Here you find 8 films with (100) faces with their minimum direct gap, electron affinity and ionisation energy, each calculated with PBE in CP2K. All calculations use geometries relaxed beforehand with PBEsol.

```
crystal          crystal structure    film  minimum direct gap (eV)  electron affinity (eV)  ionisation energy (eV)
Pb6TeSe2S3(100)               C2/m  19.2 Å                      0.2                    4.00                    4.25
Pb5Se3S2(100)               I4/mmm   4.3 Å                      1.7                    3.19                    4.72
Si2GeC(100)                 Pmn2_1   6.7 Å                      0.8                    4.61                    4.97
ZnSiN2(100)                 Pna2_1   7.9 Å                      2.2                    3.47                    5.67
LiCuS2(100)                   Pnnm   8.8 Å                      1.0                    5.21                    5.93
Rb2CdCl4(100)               I4/mmm   7.8 Å                      3.6                    2.84                    6.06
ScBS3(100)                   I-4m2   6.8 Å                      0.2                    5.87                    6.09
ZrTiO4(100)                 Pmn2_1   7.8 Å                      3.9                    3.61                    7.46
```

In general, a larger electron affinity goes with a smaller minimum direct gap in this table. LiCuS2(100) and Pb6TeSe2S3(100) go against the tendency. The electron affinity of LiCuS2(100) is larger (5.21 eV, compared with 4.00 eV), and still its minimum direct gap is larger: 1.0 eV compared with 0.2 eV. If you average the minimum direct gap over the 4 crystals that contain sulfur, you get 0.8 eV. For the remaining crystals you get 2.6 eV.